Change in volume per atom, substitution energy and distance to the site's neighbours of point defects in crystals that contain gold

For 9 point defects in crystals that contain gold, the change in volume per atom, substitution energy and distance to the site's neighbours were calculated with PBEsol. The calculations were run in Quantum ESPRESSO, and the results are collected in the table below.

<table>
<tr><th>crystal</th><th>crystal structure</th><th>defect</th><th>change in volume (%)</th><th>substitution energy (eV)</th><th>mean distance to neighbours (Å)</th></tr>
<tr><td>AgAuF4</td><td>I4/mcm</td><td>Pb-doped, cell of 24 atoms</td><td>2.49</td><td>-2.872</td><td>2.51</td></tr>
<tr><td>AuPd</td><td>P4/mmm</td><td>Li-doped, cell of 32 atoms</td><td>-0.39</td><td>-1.249</td><td>2.79</td></tr>
<tr><td>Ag5Au</td><td>P-3m1</td><td>Li-doped, cell of 24 atoms</td><td>-0.47</td><td>-0.533</td><td>2.86</td></tr>
<tr><td>AuPt</td><td>R-3m</td><td>Ni-doped, cell of 32 atoms</td><td>-0.71</td><td>0.274</td><td>2.78</td></tr>
<tr><td>Zr2AuIrSn2</td><td>R3m</td><td>Ru-doped, cell of 24 atoms</td><td>-0.01</td><td>1.376</td><td>2.70</td></tr>
<tr><td>V3Au</td><td>Pm-3n</td><td>Cd-doped, cell of 32 atoms</td><td>0.53</td><td>1.393</td><td>2.72</td></tr>
<tr><td>V2AlAuO7</td><td>C2</td><td>Mo-doped, cell of 33 atoms</td><td>1.12</td><td>2.161</td><td>1.81</td></tr>
<tr><td>Au2O3</td><td>Fdd2</td><td>N-doped, cell of 30 atoms</td><td>0.43</td><td>2.970</td><td>1.95</td></tr>
<tr><td>LaAuO2</td><td>P6_3/mmc</td><td>Pb-doped, cell of 32 atoms</td><td>-0.21</td><td>6.875</td><td>2.43</td></tr>
</table>

Crystals with a higher substitution energy tend to have a smaller distance to the site's neighbours. The tendency does not hold for Ni-doped AuPt and Pb-doped AgAuF4: Ni-doped AuPt has the higher substitution energy, 0.274 eV against -2.872 eV, but a larger distance to the site's neighbours, 2.78 Å against 2.51 Å. The 3 crystals that contain oxygen have a mean substitution energy of 4.002 eV. For the others, the mean is -0.269 eV. The substitution energy ranges from -2.872 eV for Pb-doped AgAuF4 to 6.875 eV for Pb-doped LaAuO2.

The defects are neutral. Their energies refer to atoms exchanged with the pure elements.